The table below lists the band gap, effective hole mass and mean nearest-neighbour distance of 9 crystals that contain zinc. All values were calculated with BLYP+D3 using SIESTA.

```
crystal            band gap (eV)  hole mass (mₑ)  mean nearest-neighbour distance (Å)
Mg3ZnS2O2 (Cmmm)            2.07           1.354                                 2.27
ZnSe (wurtzite)             1.36           0.272                                 2.47
CaZn2CdO4 (Amm2)            0.98           0.715                                 2.06
MgZnSe2 (Pca2_1)            2.14           0.421                                 2.50
Zn6Cd2TeSeS6 (Pm)           0.63           0.326                                 2.41
Mg3ZnSO3 (Amm2)             1.14           0.547                                 2.19
Mg2Zn2SeS3 (P3m1)           2.18           0.626                                 2.41
ZnCd2Te3 (Cm)               0.59           0.147                                 2.76
ZnS (P6_3mc)                2.30           0.407                                 2.34
```

The mean nearest-neighbour distance of ZnCd2Te3, 2.76 Å, is the largest in the table, while that of CaZn2CdO4, 2.06 Å, is the smallest. The effective hole mass and the mean nearest-neighbour distance tend to move in opposite directions: where the effective hole mass is larger, the mean nearest-neighbour distance is mostly smaller. We should not read too much into this tendency. For MgZnSe2 the effective hole mass is 0.421 mₑ and for Zn6Cd2TeSeS6 it is 0.326 mₑ, so MgZnSe2 has the larger effective hole mass. Its mean nearest-neighbour distance, however, is larger, at 2.50 Å against 2.41 Å.